**Calculated density, effective hole mass and volume per atom of crystals that contain silver**

In the following table, 16 crystals that contain silver are compared by their density, effective hole mass and volume per atom, each value calculated with PBE in VASP.

```
crystal              density (g/cm³)  hole mass (mₑ)  volume per atom (Å³)
NaAgPdH4 (P4_2/mmc)            4.870             1.3                 11.75
Cu3Ag3N2 (P-4m2)               6.590             0.3                 17.08
BaCuAgO2 (C2/c)                6.178             0.9                 18.32
AgS (Pnma)                     5.300             2.4                 21.92
ZnAg2GeS4 (I-42m)              4.537             0.3                 22.05
CeAg2As2 (P-3m1)               7.502             0.9                 22.39
AgSe (Pnma)                    6.653             1.4                 23.32
InAgS2 (I-42d)                 4.720             0.2                 25.23
RbAg3O2 (P-3m1)                4.703             0.8                 25.96
AgReS4 (Fd-3m)                 4.383             2.0                 26.67
KNaAg2Se2 (Cm)                 4.369             0.7                 27.61
Ag3I2Br (P-6m2)                6.413             0.7                 28.37
In2Ag4BrCl5 (P3m1)             3.916             1.1                 32.45
NaAgSe (I4/mmm)                3.573             1.0                 32.50
Cs2AgBiCl6 (Fm-3m)             4.032             0.5                 32.76
RbAgSe (I4/mmm)                3.551             1.1                 42.45
```

- Here, density and effective hole mass vary without any clear connection between them.
- The effective hole mass spans from 0.2 mₑ for InAgS2 up to 2.4 mₑ for AgS.
- AgReS4 and KNaAg2Se2 have nearly the same density, 4.383 g/cm³ and 4.369 g/cm³, but clearly different effective hole mass, 2.0 mₑ and 0.7 mₑ.

It is usual for PBE to give volumes slightly above measured values, so that densities come out slightly too low.